**Results: density and mean nearest-neighbour distance of crystals of space group R-3m**

Listed below are 9 crystals of space group R-3m and their density and mean nearest-neighbour distance, each computed in VASP with SCAN.

| crystal | density (g/cm³) | mean nearest-neighbour distance (Å) |
|---|---|---|
| Sc2TeSe | 5.4 | 2.7699 |
| InCuO2 | 6.4 | 1.9179 |
| BiSb3 | 7.5 | 2.9573 |
| Pb2TeS | 7.9 | 3.0599 |
| ScAuO2 | 8.3 | 2.0497 |
| GaPb | 9.0 | 3.1935 |
| InPb | 9.3 | 3.4330 |
| Bi | 9.8 | 3.0818 |
| TlPb | 11.4 | 3.4753 |

The smallest mean nearest-neighbour distance was calculated for InCuO2, 1.9179 Å, whereas TlPb reaches the largest mean nearest-neighbour distance in the set, 3.4753 Å. A broad positive relation between density and mean nearest-neighbour distance is observed: a higher density mostly goes with a larger mean nearest-neighbour distance. A counterexample is ScAuO2, whose density (8.3 g/cm³) is higher than that of BiSb3 (7.5 g/cm³) but whose mean nearest-neighbour distance (2.0497 Å) is smaller than the value for BiSb3 (2.9573 Å). Descending the group for the exchanged element (GaPb 3.1935 Å, InPb 3.4330 Å, TlPb 3.4753 Å), each step raises the mean nearest-neighbour distance.